Work function, mean nearest-neighbour distance and density of states near the Fermi level of films with (110) faces that contain molybdenum

For 16 films with (110) faces that contain molybdenum we calculated the work function, mean nearest-neighbour distance and density of states near the Fermi level with PBE, using GPAW 26.7.0, and the results are collected in the following table.

<table>
<tr><th>crystal</th><th>crystal structure</th><th>film</th><th>work function (eV)</th><th>mean nearest-neighbour distance (Å)</th><th>DOS within 0.2 eV of the Fermi level (states/eV per atom)</th></tr>
<tr><td>NbMo(110)</td><td>–</td><td>9 Å, Nb at the surface</td><td>4.53</td><td>2.73</td><td>0.7</td></tr>
<tr><td>TaWMo2(110)</td><td>Heusler</td><td>9.1 Å</td><td>4.58</td><td>2.69</td><td>0.8</td></tr>
<tr><td>Mo(110)</td><td>bcc</td><td>11.1 Å</td><td>4.50</td><td>2.66</td><td>0.8</td></tr>
<tr><td>MoGe2(110)</td><td>I4/mmm</td><td>4.7 Å</td><td>4.42</td><td>2.62</td><td>1.0</td></tr>
<tr><td>WMoSi2Ge2(110)</td><td>C2/m</td><td>12.2 Å</td><td>4.90</td><td>2.60</td><td>0.5</td></tr>
<tr><td>Ti3Mo4(110)</td><td>C2/m</td><td>12.7 Å</td><td>4.32</td><td>2.59</td><td>1.2</td></tr>
<tr><td>WMo3(110)</td><td>Cmme</td><td>7.8 Å</td><td>4.25</td><td>2.58</td><td>1.0</td></tr>
<tr><td>ZrMoSi(110)</td><td>Fmmm</td><td>4.4 Å</td><td>3.75</td><td>2.56</td><td>0.9</td></tr>
<tr><td>CoNiMo2(110)</td><td>Pmmm</td><td>8.6 Å</td><td>4.90</td><td>2.54</td><td>1.0</td></tr>
<tr><td>WMoSi3Ge(110)</td><td>P4mm</td><td>6.9 Å</td><td>4.33</td><td>2.54</td><td>0.7</td></tr>
<tr><td>W2MoSi6(110)</td><td>C2/m</td><td>8.5 Å</td><td>4.61</td><td>2.53</td><td>0.4</td></tr>
<tr><td>Ta2CoMo(110)</td><td>Heusler</td><td>4.5 Å</td><td>4.36</td><td>2.52</td><td>1.3</td></tr>
<tr><td>MoSi2(110)</td><td>I4/mmm</td><td>4.6 Å</td><td>4.13</td><td>2.52</td><td>0.7</td></tr>
<tr><td>TiMoSi2Ge2(110)</td><td>F222</td><td>6.3 Å</td><td>4.25</td><td>2.51</td><td>0.7</td></tr>
<tr><td>CoMoSi(110)</td><td>half-Heusler</td><td>3.9 Å</td><td>4.58</td><td>2.27</td><td>1.1</td></tr>
<tr><td>MoB4(110)</td><td>Immm</td><td>7.6 Å</td><td>5.01</td><td>1.83</td><td>0.3</td></tr>
</table>

The mean nearest-neighbour distance spans from 1.83 Å for MoB4(110) to 2.73 Å for NbMo(110). In this table the density of states near the Fermi level and the mean nearest-neighbour distance are not related in any clear way.